Calculated mean nearest-neighbour distance and band gap of crystals of space group I4mm that contain nitrogen

Listed below are the mean nearest-neighbour distance and band gap of 8 crystals of space group I4mm that contain nitrogen, as calculated in VASP with PBE. The column for the mean atomic mass is derived from the formula of each crystal rather than from the calculations.

| crystal | mean nearest-neighbour distance (Å) | mean atomic mass (u) | band gap (eV) |
|---|---|---|---|
| Zr3Hf3SiN7 | 2.18 | 67 | 0.00 |
| ZrHf2Nb2N5 | 2.23 | 70 | 0.00 |
| Zr3Hf3WN7 | 2.24 | 78 | 0.00 |
| HfNbCrN3 | 2.09 | 61 | 0.00 |
| LuScAlN3 | 2.09 | 48 | 0.41 |
| YScAlN3 | 2.07 | 34 | 0.44 |
| YScGaN3 | 2.15 | 41 | 0.58 |
| YScInN3 | 2.28 | 48 | 0.67 |

As a general tendency, rather than a rule, the crystals with a higher mean atomic mass are those with a smaller band gap. YScInN3 departs from this tendency: its mean atomic mass is higher than that of YScAlN3 (48 u against 34 u), yet its band gap is larger (0.67 eV against 0.44 eV).